**Computed lattice parameter a, refractive index, band gap and static permittivity for crystals of space group I4_1md**

The table lists the lattice parameter a, refractive index, band gap and static permittivity of 6 crystals of space group I4_1md, which we calculate with r2SCAN in the unnamed code.

| crystal | a (Å) | long-wavelength refractive index | band gap (eV) | static relative permittivity |
|---|---|---|---|---|
| MgZnF4 | 6.594 | 1.474 | 5.5 | 6.29 |
| Al2TeS2 | 7.112 | 2.250 | 3.1 | 7.33 |
| Ga2TeS2 | 7.139 | 2.415 | 2.5 | 8.40 |
| Ga2TeSe2 | 7.342 | 2.500 | 2.1 | 8.78 |
| In2TeS2 | 7.625 | 2.303 | 2.0 | 8.05 |
| GeSnO4 | 6.506 | 2.033 | 1.9 | 15.23 |

Crystals with a larger lattice parameter a tend to have a higher refractive index as well, although the trend is not strict. Compared with GeSnO4, MgZnF4 has a larger lattice parameter a (6.594 Å against 6.506 Å) but a lower refractive index (1.474 against 2.033), contrary to the trend.